The table below covers 11 bromine-doped crystals that contain selenium. The change in volume per atom, distance to the site's neighbours and density of states near the Fermi level in it were calculated with r2SCAN+D3(BJ), using VASP 6.6.1.

```
crystal     crystal structure                      defect  change in volume (%)  mean distance to neighbours (Å)  DOS within 0.4 eV of the Fermi level (states/eV per atom)
ZrPtSe2S2                P3m1  Br-doped, cell of 24 atoms                  1.31                           2.7948                                                      0.202
TaMoTe2Se2               P3m1  Br-doped, cell of 24 atoms                 -1.02                           2.7072                                                      0.242
Pt5Te2Se8               P-3m1  Br-doped, cell of 45 atoms                  1.08                           2.7335                                                      0.279
NbW3SeS7                 P3m1  Br-doped, cell of 36 atoms                 -0.07                           2.6333                                                      0.286
NbW3Se6S2                P3m1  Br-doped, cell of 36 atoms                 -0.76                           2.6341                                                      0.287
Pt3TeSe4S                  Cm  Br-doped, cell of 27 atoms                  0.94                           2.7052                                                      0.287
MoTeSe                     Pm  Br-doped, cell of 24 atoms                  1.25                           2.7243                                                      0.291
TiMoTe2Se2               P3m1  Br-doped, cell of 24 atoms                  0.33                           2.6505                                                      0.359
TaMo3Se8                P-6m2  Br-doped, cell of 36 atoms                  0.02                           2.6308                                                      0.361
Ta2Se                  P4/nmm  Br-doped, cell of 24 atoms                  4.03                           3.1170                                                      0.527
NbSe2                   P-6m2  Br-doped, cell of 36 atoms                  0.68                           2.6807                                                      0.707
```

Now compare change in volume per atom with distance to the site's neighbours: crystals with a larger change in volume per atom mostly have a larger distance to the site's neighbours too. Against the trend, Br-doped TiMoTe2Se2 has a larger change in volume per atom than Br-doped TaMoTe2Se2, 0.33 % against -1.02 %, and a distance to the site's neighbours that is smaller, 2.6505 Å against 2.7072 Å. Among these crystals, Br-doped Ta2Se has the largest change in volume per atom, 4.03 %, while Br-doped TaMoTe2Se2 has the smallest, -1.02 %.